A table of net spin moments per atom for crystals that contain vanadium

For 8 crystals that contain vanadium, the net spin moments per atom given below were calculated with optB86b-vdW in VASP 6.6.1. The calculations rest on structures relaxed earlier with PBE+D3(BJ). The column of mean atomic mass is fixed by the composition and does not depend on the calculations.

| crystal | mean atomic mass (u) | net moment per atom (μB) |
|---|---|---|
| VSnSe4 (P2/m) | 81 | 0.00 |
| VRe3Se3S5 (P3m1) | 84 | 0.00 |
| VMo3Se3S5 (P3m1) | 61 | 0.06 |
| VReS4 (P-3m1) | 61 | 0.09 |
| VMoS4 (P-3m1) | 46 | 0.12 |
| VMoSe3S (P3m1) | 69 | 0.14 |
| VSbSe4 (P6_3/mmc) | 81 | 0.17 |
| V2Pt2Se7S (P3m1) | 90 | 0.21 |

No consistent trend links the mean atomic mass to the net spin moment per atom here.